The following table contains the surface energy and mean nearest-neighbour distance of 10 films that contain nitrogen. All values are calculated, using RPBE in SIESTA.

| crystal | crystal structure | film | surface energy (J/m²) | mean nearest-neighbour distance (Å) |
|---|---|---|---|---|
| ZrN(001) | rock salt | 6.9 Å | 1.303 | 2.2469 |
| CsLaNF(11-20) | R3m | 3.9 Å | 0.364 | 2.4582 |
| InN(001) | rock salt | 4.7 Å | 0.679 | 2.3441 |
| Al2PN(11-20) | R3m | 5.2 Å | 0.746 | 1.9957 |
| AlN(110) | zinc blende | 7.7 Å | 2.280 | 1.8625 |
| LuN(001) | rock salt | 11.9 Å | 1.119 | 2.3469 |
| Ti2N(001) | rutile | 4.6 Å | 2.512 | 1.9807 |
| Ti7C2N5(100) | C2/m | 9.4 Å | 1.857 | 2.0442 |
| TiMoN2(11-20) | P-6m2 | 7.0 Å | 1.265 | 2.0091 |
| VN(10-10) | NiAs type | 9.5 Å | 1.956 | 2.0353 |

In most cases, a crystal with a higher surface energy has a smaller mean nearest-neighbour distance. ZrN(001) and Al2PN(11-20) run against this tendency. ZrN(001) has the higher surface energy of the two (1.303 J/m² against 0.746 J/m²), yet its mean nearest-neighbour distance is larger (2.2469 Å against 1.9957 Å).

The comparison of Ti7C2N5(100) with TiMoN2(11-20) gives one more exception. Ti7C2N5(100) has the higher surface energy (1.857 J/m², against 1.265 J/m² for TiMoN2(11-20)), while its mean nearest-neighbour distance of 2.0442 Å is nonetheless larger than the 2.0091 Å found for TiMoN2(11-20). CsLaNF(11-20) shows the largest mean nearest-neighbour distance, 2.4582 Å, whereas AlN(110) shows the smallest, 1.8625 Å.